**Crystals that contain nitrogen: Young's modulus, bulk modulus and density**

For this exercise we computed the Young's modulus, bulk modulus and density of 9 crystals that contain nitrogen with PBEsol, using GPAW 26.7.0, and collected the results in the following table.

| crystal | Young's modulus (GPa) | bulk modulus (GPa) | density (g/cm³) |
|---|---|---|---|
| Ti3VN4 (Pm-3m) | 503 | 315.6 | 5.687 |
| HfNbN2 (Pmm2) | 460 | 294.4 | 11.153 |
| Zr2HfN3 (P-3m1) | 417 | 276.4 | 9.584 |
| B2PN (R3m) | 438 | 223.3 | 3.171 |
| YN (rock salt) | 313 | 172.4 | 5.998 |
| ZrTiSi2N4O2 (P1) | 128 | 111.7 | 3.271 |
| Ca3SbN (Pm-3m) | 124 | 62.4 | 3.816 |
| NaSnN (P6_3mc) | 86 | 57.1 | 5.000 |
| AlNO4 (P2_1) | 59 | 47.5 | 2.618 |

As a rule, though not without exceptions, the crystals whose Young's modulus is higher are also those whose bulk modulus is higher. Not every pair follows the trend. Compare B2PN and Zr2HfN3: the Young's modulus is 438 GPa for B2PN and 417 GPa for Zr2HfN3, while the bulk modulus is 223.3 GPa and 276.4 GPa, so here the bulk modulus is lower for the crystal whose Young's modulus is higher. The Young's modulus ranges from 59 GPa for AlNO4 up to 503 GPa for Ti3VN4.